## Germanium vacancies: maximum shift of a host atom and defect formation energy

Each row holds one of 10 germanium vacancies, with its maximum shift of a host atom and defect formation energy as calculated by PET-OMat-S in UPET 0.3.1.

```
crystal     crystal structure                                                defect  max. shift of a host atom (Å)  defect formation energy (eV)
ZnGeO3                    R-3                          Ge vacancy, cell of 39 atoms                           0.48                         9.702
HfSi3Ge2N8                 C2                          Ge vacancy, cell of 27 atoms                           1.20                         5.052
Si5Ge                    P3m1                          Ge vacancy, cell of 23 atoms                           0.24                         3.409
K2GeAs2                  Ibam                          Ge vacancy, cell of 29 atoms                           0.35                         2.979
SiGe5                   I-4m2            Ge vacancy (site 3 of 3), cell of 29 atoms                           0.44                         2.890
Nb5Ge3                 I4/mcm           Ge vacancy (10-fold site), cell of 31 atoms                           0.09                         2.619
Si5Ge3Sn4                  Cm  Ge vacancy (next to 3 Si and 1 Sn), cell of 35 atoms                           2.41                         1.744
Ge2SnTe2Se               P3m1            Ge vacancy (3-fold site), cell of 23 atoms                           0.39                         0.352
Ge7Te4SeS2                 Cm            Ge vacancy (site 3 of 7), cell of 41 atoms                           0.35                         0.293
Si2GeC                  P-4m2                          Ge vacancy, cell of 31 atoms                           0.47                        -1.202
```

Knowing the maximum shift of a host atom of a crystal here tells little about its defect formation energy. Averaged over the 5 crystals that contain silicon, the maximum shift of a host atom comes to 0.95 Å. The other crystals give a mean of 0.33 Å.